The table lists the minimum optical phonon frequency, Young's modulus and lattice parameter b of 6 crystals of space group P2/m that contain chlorine. All values were calculated with MACE-MPA-0 in MACE 0.3.16.

| crystal | min. optical phonon at Γ (cm⁻¹) | Young's modulus (GPa) | b (Å) |
|---|---|---|---|
| GaCdS2Cl | −33 | 44.85 | 3.4768 |
| Y4SbClO4 | −62 | 89.56 | 3.8508 |
| AlCdS2Cl | 19 | 51.44 | 3.4630 |
| K6BrCl5 | 54 | 22.89 | 4.5577 |
| Y4PClO4 | 98 | 132.51 | 3.8455 |
| GaHgS2Cl | −66 | 32.19 | 3.5030 |

No clear trend links the minimum optical phonon frequency to the lattice parameter b in these crystals. For K6BrCl5, the lattice parameter b is 4.5577 Å. No other crystal here reaches that. At the other end stands AlCdS2Cl, with 3.4630 Å. The lattice parameter b is almost equal for AlCdS2Cl (3.4630 Å) and GaHgS2Cl (3.5030 Å). The minimum optical phonon frequency is not: 19 cm⁻¹ for AlCdS2Cl, −66 cm⁻¹ for GaHgS2Cl. The phonon table lists imaginary frequencies as negative numbers. Any such value means the structure is not stable in this arrangement.